**Maximum shift of a host atom, defect formation energy and outward shift of the neighbours calculated for cadmium vacancies**

Listed below are the maximum shift of a host atom, defect formation energy and outward shift of the neighbours of 12 cadmium vacancies. The values were calculated with the unnamed code at the r2SCAN level.

```
crystal      crystal structure                                                                               defect  max. shift of a host atom (Å)  defect formation energy (eV)  mean outward shift of neighbours (Å)
Cd2SeS                  P4/mmm                                  Cd vacancy (next to 2 S and 4 Se), cell of 31 atoms                           0.19                          2.72                                 0.107
ZnCd5Te5S                 P3m1                                           Cd vacancy (site 4 of 5), cell of 35 atoms                           0.37                          3.25                                 0.091
CsCd4As3                  R-3m                                           Cd vacancy (4-fold site), cell of 31 atoms                           0.35                          1.32                                 0.032
RbCd4As3                  R-3m                                           Cd vacancy (3-fold site), cell of 31 atoms                           0.29                          2.09                                -0.058
ZnCd2S3                   Imm2                                                         Cd vacancy, cell of 29 atoms                           0.17                          4.48                                -0.085
Zn2Cd2SeS3                P3m1                                           Cd vacancy (site 1 of 2), cell of 31 atoms                           0.15                          4.18                                -0.097
Cd3Hg2S5                   R3m                                           Cd vacancy (site 3 of 3), cell of 29 atoms                           0.22                          4.22                                -0.111
ZnCd3S4                  P-42m  Cd vacancy (site 2 of 2), −0.5% biaxial strain in the (001) plane, cell of 31 atoms                           0.16                          4.40                                -0.115
Cd3Se2S                     Cm                                           Cd vacancy (site 1 of 6), cell of 35 atoms                           0.22                          3.99                                -0.134
MgZnCd2TeS3                 Pm                                  Cd vacancy (next to 3 S and 1 Te), cell of 31 atoms                           0.18                          3.76                                -0.134
Zn2Cd2HgS5                 R3m                                           Cd vacancy (site 2 of 2), cell of 29 atoms                           0.20                          3.98                                -0.150
Zn3Cd2Se4S                 R3m                                          Cd vacancy (next to 4 Se), cell of 29 atoms                           0.28                          3.39                                -0.242
```

As a general tendency, crystals whose maximum shift of a host atom is larger have a lower defect formation energy. This tendency is not followed by the Cd vacancy in Cd3Hg2S5 and the Cd vacancy in MgZnCd2TeS3. Although the maximum shift of a host atom of the Cd vacancy in Cd3Hg2S5 is larger (0.22 Å against 0.18 Å), its defect formation energy of 4.22 eV is higher than the 3.76 eV of the Cd vacancy in MgZnCd2TeS3. The upper end of the defect formation energy range is occupied by the Cd vacancy in ZnCd2S3 (4.48 eV) and the lower end by the Cd vacancy in CsCd4As3 (1.32 eV). A mean defect formation energy of 3.92 eV is found for the 7 crystals that contain zinc, and of 2.87 eV for the others. Neutral defects are considered, with energies referenced to the pure elements as the source and sink of atoms.